Band gaps of crystals that contain yttrium

For 12 crystals that contain yttrium, the band gaps were calculated with LDA, using Quantum ESPRESSO 7.5. The results are gathered in the table below. These calculations start from structures that had been relaxed with PBEsol, not with the method used for the values themselves. The mean atomic mass follows from the formula alone, so it is not among the calculated results.

| crystal | structure | mean atomic mass (u) | band gap (eV) |
|---|---|---|---|
| Y2Si2O7 | C2/m | 31 | 4.7 |
| LaYScAlO6 | R3 | 40 | 4.5 |
| Y2SiGeO7 | Cm | 36 | 4.4 |
| Y2ScBiO6 | R3 | 53 | 3.2 |
| NaYSO | P3m1 | 40 | 3.1 |
| Y3Al3In2N8 | Cm | 43 | 1.2 |
| YTlSe2 | R-3m | 113 | 0.9 |
| YSc2Ga2N5 | R-3m | 39 | 0.9 |
| RbYCdN2 | P222 | 63 | 0.3 |
| YGa2 | P6/mmm | 76 | 0.0 |
| YNi5 | P6/mmm | 64 | 0.0 |
| YIr3B2 | P6/mmm | 115 | 0.0 |

There is a tendency in the table for the mean atomic mass to be lower where the band gap is larger. An exception is Y2ScBiO6. Its band gap (3.2 eV) is larger than that of YSc2Ga2N5 (0.9 eV), while its mean atomic mass (53 u) is higher than that of YSc2Ga2N5 (39 u). The mean band gap is 4.0 eV for the 5 crystals that contain oxygen, and 0.5 eV for those that do not. Measured band gaps are usually larger than those calculated with LDA.